Computed mean nearest-neighbour distance and surface energy in films with (11-20) faces

This table gives calculated values of the mean nearest-neighbour distance and surface energy for 16 films with (11-20) faces. The calculations used PET-OMat-S as implemented in UPET.

| crystal | crystal structure | film | mean nearest-neighbour distance (Å) | surface energy (J/m²) |
|---|---|---|---|---|
| IrRu(11-20) | WC type | 6.8 Å | 2.599 | 3.1 |
| RhRu(11-20) | R-3m | 4.0 Å | 2.521 | 2.6 |
| RuMo(11-20) | WC type | 9.6 Å | 2.627 | 2.6 |
| CoNiCu(11-20) | P3m1 | 3.8 Å | 2.370 | 2.2 |
| WMoN2(11-20) | P6_3/mmc | 4.2 Å | 2.086 | 2.1 |
| MgZrO3(11-20) | R3c | 8.0 Å | 2.009 | 1.4 |
| ScAlN2(11-20) | P3m1 | 8.3 Å | 1.910 | 1.4 |
| CoNiIrSi6(11-20) | P3m1 | 7.7 Å | 2.321 | 1.3 |
| ZrSiC2(11-20) | R3m | 8.2 Å | 1.945 | 1.1 |
| SrAgAs(11-20) | P6_3/mmc | 8.9 Å | 2.782 | 0.7 |
| Si3Ge4C(11-20) | P3m1 | 7.5 Å | 2.231 | 0.6 |
| CrCuS2(11-20) | R3m | 3.5 Å | 2.242 | 0.4 |
| CdHgSeS(11-20) | R3m | 6.4 Å | 2.555 | 0.2 |
| Mn3Cd2Te5(11-20) | R3m | 4.5 Å | 2.706 | 0.2 |
| Zn2CdHgS4(11-20) | P3m1 | 4.0 Å | 2.349 | 0.2 |
| InAgSe2(11-20) | R-3m | 7.9 Å | 2.492 | 0.1 |

Among these crystals, the mean nearest-neighbour distance is largest for SrAgAs(11-20) and smallest for ScAlN2(11-20), at 2.782 Å and 1.910 Å respectively. Knowing the surface energy of a crystal in this table says little about its mean nearest-neighbour distance.